## Bulk modulus and Debye temperature in a set of crystals that contain phosphorus

Below are bulk modulus and Debye temperature for 17 crystals that contain phosphorus. They come from calculations with optB88-vdW, carried out in CP2K 2026.2.

\begin{tabular}{lrrr}
\hline
crystal & structure & bulk modulus (GPa) & elastic Debye temperature (K) \\
\hline
BP & zinc blende & 158.91 & 1069.44 \\
BP & wurtzite & 158.93 & 1069.17 \\
GaBP2 & P-4m2 & 108.60 & 615.75 \\
PdP2 & Pa-3 & 134.24 & 511.57 \\
GaAlP2 & P-4m2 & 79.92 & 476.94 \\
Ag2AsPN4 & I-4 & 144.31 & 431.67 \\
TaP & I4\_1md & 200.81 & 427.23 \\
Al4As3P & P-43m & 70.88 & 424.09 \\
AlGa2As2P & I-4m2 & 66.27 & 373.57 \\
TaP & rock salt & 180.65 & 361.85 \\
AlGaSbP & Pmm2 & 59.54 & 339.44 \\
HgSiPN & P3m1 & 86.65 & 319.70 \\
Al3GaSb3P & R3m & 53.80 & 309.86 \\
Al2Ga2Sb3P & Cmm2 & 51.95 & 294.72 \\
ZnGeSbP & I2\_12\_12\_1 & 54.10 & 287.77 \\
AlGa3Sb3P & R3m & 49.76 & 281.04 \\
AlIn2Sb2P & I-4m2 & 46.24 & 240.16 \\
\hline
\end{tabular}

Crystals with a higher Debye temperature tend to have a higher bulk modulus as well, though not in every case. Compare GaBP2 and TaP (rock salt): Debye temperature 615.75 K and 361.85 K, bulk modulus 108.60 GPa and 180.65 GPa. Here the crystal with the higher Debye temperature has the lower bulk modulus, against the trend. BP (zinc blende) and TaP (I4_1md) form another exception: BP (zinc blende) has the higher Debye temperature (1069.44 K against 427.23 K), yet its bulk modulus, 158.91 GPa, is lower than the 200.81 GPa of TaP (I4_1md). Of all entries, BP (zinc blende) shows the highest Debye temperature (1069.44 K) and AlIn2Sb2P the lowest (240.16 K).

Whether all of these crystals can be made is not something these calculations can tell. Some exist only on paper.